Table of volume per atom, formation energy and density for crystals that contain sulfur

For 13 crystals that contain sulfur, the table gives the volume per atom, formation energy and density as we calculate them with PBEsol, using VASP 6.6.1.

```
crystal     structure  volume per atom (Å³)  formation energy (eV/atom)  density (g/cm³)
CrCdS2            R3m                 22.17                     −0.3782             4.28
Ag5PS4I2         Amm2                 22.97                     −0.2195             5.74
Cd8Te6SeS       F-43m                 32.15                     −0.4131             5.73
Sn4SeS7           R3m                 23.53                     −0.4185             4.58
Yb2SO          P4/mmm                 17.52                     −2.5814             9.34
Zn4TeSe2S       I-42m                 22.82                     −0.6185             5.27
Sn5Se4S          R-3m                 25.78                     −0.4472             6.06
MgHg2S3          P3m1                 24.48                     −0.5807             5.90
AlGaS3             Cc                 21.26                     −0.8703             3.01
GeSn4Te2S3         Cm                 25.55                     −0.3312             5.84
ZnIn2SeS3          Cm                 24.18                     −0.6162             4.61
GaAsTeS2         Imm2                 26.31                     −0.1281             4.25
TaSF2          P4/mmm                 19.14                     −2.0112             5.45
```

Of all entries, Cd8Te6SeS shows the largest volume per atom (32.15 Å³) and Yb2SO the smallest volume per atom (17.52 Å³). Sorting the rows by volume per atom shows that the formation energy mostly grows along with it, so a larger volume per atom tends to mean a higher formation energy.

Sn5Se4S and Ag5PS4I2 go against this tendency. The volume per atom of Sn5Se4S is larger (25.78 Å³ against 22.97 Å³), yet its formation energy is lower (−0.4472 eV/atom against −0.2195 eV/atom). Averaged over the 4 crystals that contain tellurium, the volume per atom is 26.71 Å³, against 22.34 Å³ for the remaining crystals. These calculations leave open whether every crystal here can be made. Some of them exist only on paper.